The band gap and volume per atom given below for 8 crystals of space group Cmmm that contain lead were obtained from r2SCAN calculations performed with the unnamed code. The mean atomic mass is fixed by the chemical formula and is therefore not a result of the calculations.

| crystal | mean atomic mass (u) | band gap (eV) | volume per atom (Å³) |
|---|---|---|---|
| Ge3PbO8 | 46 | 1.03 | 10.41 |
| La3Pb7 | 187 | 0.00 | 30.85 |
| In3Pb | 138 | 0.00 | 27.64 |
| Sn3PbO8 | 58 | 0.87 | 12.55 |
| BaSrPb2O6 | 74 | 0.25 | 15.33 |
| CaZr2PbO6 | 53 | 3.40 | 13.71 |
| Mg2SnPbS4 | 63 | 0.00 | 22.12 |
| Cd2SnPbS4 | 85 | 0.00 | 22.86 |

The 4 crystals that contain oxygen have a mean band gap of 1.39 eV, compared with 0.00 eV for the remainder. In most cases, a crystal whose band gap is larger has a volume per atom that is smaller. CaZr2PbO6 and Ge3PbO8 depart from this trend: CaZr2PbO6 has the larger band gap (3.40 eV against 1.03 eV), yet its volume per atom is larger (13.71 Å³ against 10.41 Å³).